Crystals that contain oxygen: maximum atomic spin moments

The table below holds 12 crystals that contain oxygen. Its columns give the maximum atomic spin moments. The values come from calculations with PBE+U in VASP. Unlike the other columns, the mean atomic mass is not computed. It is taken from the formula. The calculations treat all these crystals alike. They do not reveal whether each can be made. Some exist only on paper.

| crystal | structure | max. spin moment of an atom (μB) | mean atomic mass (u) |
|---|---|---|---|
| VMn4CoO8 | P-1 | 4.6 | 32.7 |
| Li5Fe5Ni2O12 | C2 | 4.3 | 26.0 |
| Mn6CoBiO12 | P1 | 4.0 | 39.5 |
| Ca2ScMnO5 | Ima2 | 3.9 | 28.9 |
| Sr2NbMnO6 | I4/mmm | 3.8 | 41.9 |
| FeCoGeO4 | Pnma | 3.8 | 35.9 |
| LiMn4Ni3O12 | R-3 | 3.2 | 29.7 |
| CoPbAsO5 | C2/m | 2.9 | 52.6 |
| Li4NiAuO5 | Cmcm | 1.9 | 33.0 |
| Sr5Ni2BiO10 | I4/mmm | 1.4 | 51.4 |
| Nb2V2Pt4O13 | Imm2 | 1.1 | 60.8 |
| Ca2VAg3O6 | Fddd | 0.0 | 45.9 |

Crystals with a larger maximum atomic spin moment mostly have a lower mean atomic mass. This is a tendency, not a strict rule. Compare Mn6CoBiO12 with LiMn4Ni3O12. The maximum atomic spin moment of Mn6CoBiO12 is larger, 4.0 μB against 3.2 μB. But the mean atomic mass of Mn6CoBiO12 is higher, 39.5 u against 29.7 u.

The mean maximum atomic spin moment is 3.9 μB for the 5 crystals that contain manganese. It is 2.2 μB for the others. The range of the maximum atomic spin moment runs from 0.0 μB for Ca2VAg3O6 to 4.6 μB for VMn4CoO8.